**Calculated density of states near the Fermi level, substitution energy and change in volume per atom of zinc-doped crystals that contain magnesium**

The table below lists the density of states near the Fermi level, substitution energy and change in volume per atom of 7 zinc-doped crystals that contain magnesium, as calculated with r2SCAN in the unnamed code.

| crystal | crystal structure | defect | DOS within 0.4 eV of the Fermi level (states/eV per atom) | substitution energy (eV) | change in volume (%) |
|---|---|---|---|---|---|
| MgB2 | P6/mmm | Zn-doped, cell of 72 atoms | 0.204 | 1.34 | −0.3 |
| BaMgAgGe2 | I-4m2 | Zn-doped, cell of 45 atoms | 0.274 | 0.65 | 0.1 |
| Mg2TaPt3 | P4/mmm | Zn-doped, cell of 24 atoms | 0.395 | 0.41 | −0.8 |
| MgAlAu2 | P6_3/mmc | Zn-doped, cell of 32 atoms | 0.212 | 0.36 | 0.0 |
| LiMg7 | P-6m2 | Zn-doped, +0.5% biaxial strain in the (0001) plane, cell of 24 atoms | 0.342 | 0.09 | −1.1 |
| Mg2Ga3Ru | R-3m | Zn-doped, cell of 24 atoms | 0.371 | −0.04 | −0.4 |
| Li7Mg | P-6m2 | Zn-doped, cell of 48 atoms | 0.413 | −0.14 | −2.2 |

The highest substitution energy in the table belongs to Zn-doped MgB2 (1.34 eV), the lowest to Zn-doped Li7Mg (−0.14 eV). On the whole, substitution energy and density of states near the Fermi level move in opposite directions across the table, although individual crystals depart from this. The comparison of Zn-doped Mg2TaPt3 with Zn-doped LiMg7 runs against this tendency. Although the substitution energy of Zn-doped Mg2TaPt3 is higher, at 0.41 eV compared with 0.09 eV, its density of states near the Fermi level of 0.395 states/eV per atom is higher than the 0.342 states/eV per atom of Zn-doped LiMg7. The defects are neutral, and their energies refer to atoms exchanged with the pure elements.